Using PBE+U as implemented in VASP, we computed the volume per atom and maximum atomic spin moment of 8 crystals of four elements. The table below summarizes these values.

```
crystal       structure  volume per atom (Å³)  max. spin moment of an atom (μB)
Ba4V3AgO12        Im-3m                  13.6                              0.00
SrVOF4             Fdd2                  13.9                              1.07
Ca4V3RuO12       I4/mmm                  11.5                              1.17
NaCr6Ag2O12         P-3                  10.8                              2.84
VFeO2F4            P3_1                  13.6                              4.35
MnCu2O2F            P-1                  12.1                              4.50
MnCoAg2O3    P2_12_12_1                  15.2                              4.54
Ca3GdNiO6          R-3c                  12.9                              6.84
```

The values of the maximum atomic spin moment span from 0.00 μB, found for Ba4V3AgO12, to 6.84 μB, found for Ca3GdNiO6. Within this table, the volume per atom and the maximum atomic spin moment show no clear relation to each other.

The calculations do not establish that every crystal listed here can be made, and a few of them exist only on paper.